The table below lists 17 films with (100) faces with their band gap, electron affinity and ionisation energy. All of these values come from PW91 calculations run in GPAW. One thing to keep in mind is that the structures were relaxed with PBEsol before these calculations were done.

| crystal | crystal structure | film | band gap (eV) | electron affinity (eV) | ionisation energy (eV) |
|---|---|---|---|---|---|
| HfO2(100) | Pca2_1 | 10.4 Å | 4.18 | 3.0 | 7.20 |
| Li3PS4(100) | I-42m | 11.1 Å | 2.28 | 3.5 | 5.75 |
| Si3GeSn2(100) | Imm2 | 8.2 Å, H-capped | 0.99 | 3.5 | 4.46 |
| ZrTiO4(100) | I-4m2 | 9.7 Å | 2.41 | 4.0 | 6.43 |
| Ga2PN(100) | Pmn2_1 | 5.2 Å | 1.57 | 4.0 | 5.61 |
| AlGaInAs3(100) | – | 8 Å, As at the surface | 0.98 | 4.1 | 5.04 |
| Sc2GeTe3Se(100) | Imm2 | 8.6 Å | 0.47 | 4.2 | 4.64 |
| TaBiTe4(100) | Pmn2_1 | 5.8 Å | 0.34 | 4.3 | 4.66 |
| Sc2AlIn2N5(100) | – | 9 Å, Al at the surface | 0.29 | 4.4 | 4.65 |
| TiO2(100) | – | 12 Å, O at the surface | 1.59 | 4.5 | 6.07 |
| Si2GeC(100) | Pmn2_1 | 10.2 Å | 0.31 | 4.6 | 4.90 |
| Ga2InN3(100) | Cmc2_1 | 9.9 Å | 1.32 | 4.9 | 6.19 |
| TaNO(100) | C2/m | 6.2 Å | 2.41 | 5.0 | 7.42 |
| GaPO4(100) | I-4 | 9.9 Å | 3.32 | 5.2 | 8.56 |
| Ti4SeO7(100) | – | 12 Å, Se at the surface | 1.05 | 5.4 | 6.46 |
| Ti4SO7(100) | – | 12 Å, S at the surface | 1.38 | 5.5 | 6.93 |
| SnO2(100) | P4_2/mnm | 11.9 Å | 1.52 | 6.6 | 8.12 |

The ionisation energy is highest for GaPO4(100) (8.56 eV) and lowest for Si3GeSn2(100) (4.46 eV). As a rough pattern, crystals with a higher ionisation energy also tend to have a larger band gap, though not every pair follows it. One pair that breaks the pattern is SnO2(100) and ZrTiO4(100). The ionisation energy of SnO2(100) is 8.12 eV and that of ZrTiO4(100) is 6.43 eV, yet the band gap of SnO2(100), 1.52 eV, is smaller than the 2.41 eV of ZrTiO4(100). Group the crystals into those that contain oxygen, 8 of them, and the others. The mean ionisation energy is 7.15 eV for the first group and 5.10 eV for the second.